## Calculated densities of states near the Fermi level for crystals of two elements

The table below lists the densities of states near the Fermi level of 15 crystals of two elements, which I calculated with LDA in FLEUR. The structures were relaxed beforehand with PBE, not with the method used here. Unlike the other columns, the mean atomic mass follows directly from the formula.

```
crystal              DOS within 0.2 eV of the Fermi level (states/eV per atom)  mean atomic mass (u)
Ni3Pd (Fm-3m)                                                            1.870                 70.62
HfV (WC type)                                                            1.641                114.72
TaRu3 (P6_3/mmc)                                                         1.295                121.04
Zr3Au (Pm-3n)                                                            1.063                117.66
GaMo2 (P6_3/mmc)                                                         0.875                 87.21
Hf2Cu (cubic Laves)                                                      0.826                140.18
Ni3Sb (Fm-3m)                                                            0.681                 74.46
Nb3Os (Pm-3n)                                                            0.679                117.24
Ni2Ge (P6_3/mmc)                                                         0.637                 63.34
VSi2 (P6_422)                                                            0.593                 35.70
Si2Sn (P6/mmm)                                                           0.558                 58.29
PtBi (NiAs type)                                                         0.484                202.03
CuBi (NiAs type)                                                         0.416                136.26
WO2 (rutile)                                                             0.309                 71.95
MgAu (CsCl type)                                                         0.289                110.64
```

- Of all entries, Ni3Pd comes out with the highest density of states near the Fermi level (1.870 states/eV per atom). The lowest density of states near the Fermi level is that of MgAu, at 0.289 states/eV per atom.
- I see no clear relation between mean atomic mass and density of states near the Fermi level in this table.
- For Ni3Pd I get a mean atomic mass of 70.62 u and for WO2 one of 71.95 u, so nearly the same. Their densities of states near the Fermi level, 1.870 states/eV per atom and 0.309 states/eV per atom, are clearly apart.